## Table of band gap, surface energy, ionisation energy and electron affinity for films that contain sulfur

The table lists the band gap, surface energy, ionisation energy and electron affinity of 10 films that contain sulfur, calculated with PBE in Quantum ESPRESSO 7.5.

```
crystal           crystal structure    film  band gap (eV)  surface energy (J/m²)  ionisation energy (eV)  electron affinity (eV)
Cd2HgSeS2(11-20)               P3m1   6.4 Å           1.31                   0.28                    5.73                   4.424
Cd2SeS(11-20)                  P3m1   8.6 Å           1.66                   0.25                    5.97                   4.310
ScTlS2(11-20)              P6_3/mmc   5.7 Å           1.44                   0.55                    4.42                   2.979
MgSnS2(110)                  P4/mmm   5.6 Å           0.93                   0.14                    3.96                   3.026
Li2ScBiS4(010)                 C2/m   5.7 Å           0.78                   0.77                    5.03                   4.254
CdS(110)                zinc blende  12.4 Å           1.45                   0.35                    5.99                   4.539
K2TaAgS4(010)                  Fddd   6.8 Å           2.37                   0.15                    4.97                   2.592
Cu3AuSO(11-20)                  R3m  13.1 Å           0.92                   0.39                    5.11                   4.190
Ca3Se2S(11-20)                P-6m2  10.2 Å           2.16                   0.71                    4.62                   2.459
ZnCd2Te2S(010)                   Cm   8.8 Å           1.58                   0.22                    5.52                   3.942
```

- Crystals with a larger electron affinity mostly have a higher ionisation energy.
- Compare MgSnS2(110) and K2TaAgS4(010): the electron affinity is 3.026 eV against 2.592 eV, the ionisation energy 3.96 eV against 4.97 eV, so MgSnS2(110) combines a larger electron affinity with an ionisation energy that is lower.
- The ionisation energy is highest for CdS(110) (5.99 eV) and lowest for MgSnS2(110) (3.96 eV).